**Crystals of space group I4/mmm: density, effective electron mass and mean nearest-neighbour distance**

For 6 crystals of space group I4/mmm, the density, effective electron mass and mean nearest-neighbour distance were calculated with PBE using CP2K. The results are given in the table.

```
crystal   density (g/cm³)  electron mass (mₑ)  mean nearest-neighbour distance (Å)
Na2HgSe2             4.35               0.260                               2.7048
Na2HgS2              3.83               0.336                               2.5754
KCuO                 3.19               0.586                               2.1500
Na2HgO2              5.73               0.533                               2.1539
Bi2Cl5F              3.41               0.172                               2.5753
CaC2                 2.21               0.449                               1.6902
```

The effective electron mass ranges from 0.172 mₑ for Bi2Cl5F to 0.586 mₑ for KCuO. For most pairs of crystals in the table, the one with the larger mean nearest-neighbour distance has the smaller effective electron mass. Compared with Bi2Cl5F, Na2HgSe2 has a larger mean nearest-neighbour distance (2.7048 Å against 2.5753 Å) and nevertheless a larger effective electron mass (0.260 mₑ against 0.172 mₑ). For Na2HgO2 0.533 mₑ, Na2HgS2 0.336 mₑ, Na2HgSe2 0.260 mₑ, the effective electron mass becomes smaller with each step down the group of the exchanged element.